**The work function and density of states near the Fermi level of films that contain lanthanum**

Here we summarize PBEsol calculations in SIESTA 5.4.2 of the work function and density of states near the Fermi level for 11 films that contain lanthanum. Before these calculations, all structures had been relaxed with r2SCAN.

| crystal | crystal structure | film | work function (eV) | DOS within 0.2 eV of the Fermi level (states/eV per atom) |
|---|---|---|---|---|
| LaAu2(10-11) | P6/mmm | 13.5 Å | 3.0 | 0.78 |
| LaBC(100) | I4mm | 6.0 Å | 3.3 | 0.56 |
| LaPd2Sb2(100) | P4/nmm | 4.6 Å | 4.2 | 0.59 |
| LaBi(001) | rock salt | 19.7 Å | 3.6 | 0.13 |
| LaC2(110) | I4/mmm | 5.5 Å | 2.2 | 0.33 |
| LaCuAuGe2(100) | I-4m2 | 4.3 Å | 3.9 | 0.39 |
| LaPt2Si2(110) | P4/nmm | 6.4 Å | 3.7 | 0.66 |
| LaSi(001) | Pnma | 6.0 Å | 2.0 | 0.88 |
| La2Ni2Sn(100) | P4/mbm | 11.2 Å | 1.9 | 0.65 |
| LaTiO3(100) | Pnma | 8.4 Å | 2.4 | 0.49 |
| KLaNb2O6(100) | I-42m | 11.3 Å | 2.8 | 0.35 |

The work function spans from 1.9 eV for La2Ni2Sn(100) to 4.2 eV for LaPd2Sb2(100). We see no clear trend linking the density of states near the Fermi level to the work function in this set. The density of states near the Fermi level of LaPt2Si2(110) (0.66 states/eV per atom) is close to that of La2Ni2Sn(100) (0.65 states/eV per atom), yet their work function differs clearly, at 3.7 eV and 1.9 eV.